# Crystals that contain sulfur: calculated density, mean nearest-neighbour distance and formation energy

For 11 crystals that contain sulfur, the density, mean nearest-neighbour distance and formation energy were computed with MACE-MPA-0. The program used was MACE 0.3.16. The table summarises the results. Only the mean atomic mass is not a calculated quantity here, as it follows from the formula.

| crystal | structure | mean atomic mass (u) | density (g/cm³) | mean nearest-neighbour distance (Å) | formation energy (eV/atom) |
|---|---|---|---|---|---|
| Na6SbPS8 | P-4 | 34.2 | 2.461 | 2.4786 | -0.8378 |
| NaVS2 | P-3m1 | 34.5 | 3.179 | 2.5489 | -1.0161 |
| ZnBe3TeSe2S | Cm | 51.3 | 4.340 | 2.2624 | -0.6587 |
| MgZnCd2S2O2 | Amm2 | 51.3 | 4.328 | 2.1522 | -1.2605 |
| TaNbCu2S6 | Pmc2_1 | 59.3 | 4.770 | 2.2973 | -0.7445 |
| SrSeS | Cmmm | 66.2 | 3.729 | 2.5574 | -1.2782 |
| In2CS | R3m | 68.4 | 5.338 | 2.2792 | 0.2923 |
| HfSnS4 | Cmmm | 70.9 | 5.124 | 2.5099 | -0.8289 |
| Ga2TeS | R-3m | 74.8 | 5.508 | 2.7831 | -0.2712 |
| AgBiS2 | R-3m | 95.2 | 6.970 | 2.8220 | -0.2455 |
| Pb8Se5S3 | Pm | 134.3 | 7.628 | 3.0153 | -0.5610 |

In most cases, a crystal whose mean atomic mass is higher also has a mean nearest-neighbour distance that is larger. The trend does not hold for In2CS and NaVS2. Although the mean atomic mass of In2CS is higher (68.4 u compared with 34.5 u), its mean nearest-neighbour distance of 2.2792 Å is smaller than the 2.5489 Å of NaVS2.